Using PBEsol in the unnamed plane-wave code, we calculated the mean nearest-neighbour distance and density of 11 crystals of space group P4/mmm, and the results are listed below. Mean atomic mass needs no calculation of the crystal. It is fixed by the formula.

| crystal | mean atomic mass (u) | mean nearest-neighbour distance (Å) | density (g/cm³) |
|---|---|---|---|
| Ba2ScSbO6 | 53.7 | 2.16 | 6.455 |
| HfTiO4 | 48.4 | 2.11 | 8.097 |
| NiPdSi4 | 46.2 | 2.38 | 5.325 |
| Y4BiSbS4 | 81.5 | 2.83 | 5.185 |
| Al5Co4Pt | 56.6 | 2.47 | 7.916 |
| BaCuO2 | 58.2 | 2.16 | 6.572 |
| YBi2BrO4 | 81.3 | 2.40 | 7.962 |
| Ni8CO | 49.8 | 1.98 | 8.176 |
| ZnCoPb2Se4 | 106.8 | 2.48 | 6.460 |
| LiCdPd6 | 94.7 | 2.71 | 10.697 |
| Ba4ScTa2SbO12 | 63.5 | 2.18 | 7.391 |

- The largest mean nearest-neighbour distance in the table belongs to Y4BiSbS4 (2.83 Å). The smallest mean nearest-neighbour distance belongs to Ni8CO (1.98 Å).
- There is a general tendency for the mean nearest-neighbour distance to be larger in crystals whose mean atomic mass is higher.
- Counterexample: Ba2ScSbO6, mean atomic mass 53.7 u, mean nearest-neighbour distance 2.16 Å, against NiPdSi4, mean atomic mass 46.2 u, mean nearest-neighbour distance 2.38 Å. The mean atomic mass is higher for Ba2ScSbO6, the mean nearest-neighbour distance smaller.